Crystals of the CsCl type: density of states near the Fermi level, Fermi velocity and lattice parameter a

The density of states near the Fermi level, Fermi velocity and lattice parameter a of 7 crystals of the CsCl type were calculated with TM in VASP and are gathered in the table that follows. The column of mean atomic masses is derived from the formulas and is independent of the calculations.

```
crystal  DOS within 0.2 eV of the Fermi level (states/eV per atom)  mean Fermi velocity (×10⁵ m/s)  a (Å)  mean atomic mass (u)
FeCo                                                           0.7                            4.29  2.813                  57.4
AlRu                                                           0.8                            5.59  2.979                  64.0
CoCu                                                           0.9                            3.41  2.794                  61.2
GaRu                                                           0.9                            4.89  2.997                  85.4
CuPd                                                           1.0                            3.13  2.966                  85.0
MnAl                                                           1.0                            2.78  2.919                  41.0
CoNi                                                           1.5                            2.72  2.776                  58.8
```

The highest density of states near the Fermi level in the set belongs to CoNi (1.5 states/eV per atom), and the lowest belongs to FeCo (0.7 states/eV per atom). Sorting the table by density of states near the Fermi level shows the Fermi velocity changing in the opposite direction in most cases, if not in all. Among the crystals that break the pattern are AlRu and FeCo, where a higher density of states near the Fermi level for AlRu (0.8 states/eV per atom against 0.7 states/eV per atom) goes with a higher Fermi velocity (5.59 ×10⁵ m/s against 4.29 ×10⁵ m/s).